The table below lists the work function, mean nearest-neighbour distance and surface energy of 9 films with (100) faces, all calculated with PBEsol in Quantum ESPRESSO.

| crystal | crystal structure | film | work function (eV) | mean nearest-neighbour distance (Å) | surface energy (J/m²) |
|---|---|---|---|---|---|
| RuWO4(100) | Cmmm | 13.5 Å | 5.7 | 1.9155 | 1.43 |
| CoF2(100) | rutile | 6.9 Å | 5.6 | 1.9566 | 0.67 |
| PdSeS(100) | Pca2_1 | 11.4 Å | 5.1 | 2.2673 | 0.79 |
| MnAs(100) | Pnma | 10.8 Å | 4.9 | 2.3884 | 2.01 |
| ZnGa4Ni(100) | C2/m | 10.0 Å | 4.3 | 2.4125 | 0.95 |
| IrRu3(100) | Imm2 | 8.1 Å | 4.7 | 2.5711 | 3.89 |
| CuAu2Pt3(100) | C2/m | 17.0 Å | 5.4 | 2.6677 | 1.88 |
| TiWTe8(100) | P422 | 19.3 Å | 4.7 | 2.8247 | 0.23 |
| Pb6SeS5(100) | C2/m | 6.3 Å | 4.2 | 2.8575 | 0.67 |

As a rule, though not without exceptions, the crystals whose work function is larger are those whose mean nearest-neighbour distance is smaller. You can see an exception in CuAu2Pt3(100) and MnAs(100): CuAu2Pt3(100) has the larger work function of the two, 5.4 eV compared with 4.9 eV, and still its mean nearest-neighbour distance (2.6677 Å) is larger than that of MnAs(100) (2.3884 Å).